## Point defects in crystals that contain germanium: gap between filled and empty levels and maximum atomic spin moment

Using r2SCAN in GPAW, we obtain the gap between filled and empty levels and maximum atomic spin moment of 7 point defects in crystals that contain germanium. The table below lists the results. Before these calculations, the crystal structures are relaxed with PBEsol.

```
crystal    crystal structure                                             defect  gap between filled and empty levels (eV)  max. spin moment of an atom (μB)
Ge2Se3S                   C2                          B-doped, cell of 36 atoms                                      0.00                              0.14
Ge3N4                  I-43d                        N vacancy, cell of 27 atoms                                      0.00                              0.09
ScNbGe2O8                I-4  Nb-on-Ge antisite (site 1 of 2), cell of 24 atoms                                      0.00                              0.39
Zr3GeO8                I-42m                         In-doped, cell of 24 atoms                                      0.00                              0.06
GeBi2Te4                   –                  Ti-doped, sheet, cell of 28 atoms                                      0.35                              0.78
Rb2GeS3                 C2/m                                           16.7% Br                                      0.54                              0.18
GeO2                P4_12_12                   F interstitial, cell of 25 atoms                                      1.37                              0.43
```

In most cases, a crystal with a larger gap between filled and empty levels also has a larger maximum atomic spin moment. Compared with the Nb-on-Ge antisite in ScNbGe2O8, Rb2GeS3 with 16.7% Br has a larger gap between filled and empty levels, 0.54 eV against 0.00 eV, but a maximum atomic spin moment that is smaller, 0.18 μB against 0.39 μB. The maximum atomic spin moment is largest for Ti-doped GeBi2Te4, at 0.78 μB, and smallest for In-doped Zr3GeO8, at 0.06 μB.